Computed electron affinity and band gap for a set of films that contain oxygen

The following table reports calculated electron affinity and band gap for 9 films that contain oxygen. The calculations were made with r2SCAN, and VASP was used throughout. Structural relaxation preceded these calculations and was carried out with PBEsol.

| crystal | crystal structure | film | electron affinity (eV) | band gap (eV) |
|---|---|---|---|---|
| Lu2Si2O7(110) | C2/m | 15.8 Å | 2.138 | 4.84 |
| In2O3(0001) | R-3c | 14.6 Å | 4.847 | 1.78 |
| NbInO4(001) | P2/c | 7.7 Å | 3.706 | 3.12 |
| Gd2O3(0001) | P-3m1 | 5.8 Å | 2.326 | 3.82 |
| ZrGeSeO3(001) | – | 10 Å, Se at the surface | 4.441 | 0.62 |
| La3YO6(010) | Cm | 7.7 Å | 0.934 | 3.35 |
| ZrO2(100) | – | 10 Å, O at the surface | 3.626 | 4.01 |
| SnO2(100) | – | 12 Å, O at the surface | 6.480 | 2.00 |
| TiO2(001) | P2_1/c | 7.4 Å | 4.747 | 3.31 |

The electron affinity ranges from 0.934 eV for La3YO6(010) to 6.480 eV for SnO2(100). The electron affinity generally decreases as the band gap increases. Where the band gap is larger, the electron affinity is for the most part smaller.

Compare ZrO2(100) and La3YO6(010): the band gap is larger for ZrO2(100) (4.01 eV against 3.35 eV), whereas the electron affinity of ZrO2(100) is larger (3.626 eV against 0.934 eV). This does not follow the tendency. La3YO6(010) and TiO2(001) have nearly the same band gap (3.35 eV and 3.31 eV) but clearly different values of electron affinity (0.934 eV and 4.747 eV).